The following table holds the minimum optical phonon frequency and formation energy of 7 crystals of space group P2_1/m. The values come from calculations in GPAW with PBEsol.

| crystal | min. optical phonon at Γ (cm⁻¹) | formation energy (eV/atom) |
|---|---|---|
| SiGe3 | 51 | 0.02 |
| BaSeS3 | 10 | -0.84 |
| AgBi2S3Br | 27 | -0.43 |
| NaHS | 75 | -0.71 |
| Cs2HfS3 | 42 | -1.48 |
| LaLuO3 | 77 | -3.47 |
| NaHO | -359 | -1.35 |

The formation energy is highest for SiGe3, at 0.02 eV/atom, and lowest for LaLuO3, at -3.47 eV/atom. The formation energy and the minimum optical phonon frequency appear unrelated in these data.

Imaginary phonon frequencies are reported in the table as negative values. Where they occur, the structure is not stable in this form.